Minimum direct gaps for crystals that contain niobium: calculated values

The table below gives the minimum direct gaps of 15 crystals that contain niobium, as calculated with PBE in Quantum ESPRESSO 7.5. Before these calculations, the structures were relaxed with PBEsol. Unlike the other columns, the mean atomic mass follows from the formula and not from the calculations.

```
crystal              mean atomic mass (u)  minimum direct gap (eV)
NaNbO3 (R3c)                        32.78                     2.77
NaNbO3 (Cmcm)                       32.78                     1.87
KLiNb2O6 (R3)                       32.78                     2.76
KLiNb2O6 (R32)                      32.78                     2.01
NbCoO4 (C2/m)                       35.97                     0.46
NbGaO4 (I-4m2)                      37.77                     2.13
Li2TaNbO6 (P4/m)                    38.37                     2.44
LiNb2AgO6 (R32)                     39.66                     1.39
NbCuO3 (Cmcm)                       40.89                     0.19
LaScNb2O8 (I-4)                     41.47                     3.61
K2TaNbO6 (Amm2)                     44.80                     2.27
LaNbO4 (P2/c)                       49.30                     3.59
Li2Ta3NbAg2O12 (R3)                 52.87                     2.12
NbInC2 (P6_3mc)                     57.94                     1.29
NbAlPb2O6 (P4/mmm)                  63.03                     0.86
```

Within this table, the minimum direct gap gives no clear indication of the mean atomic mass.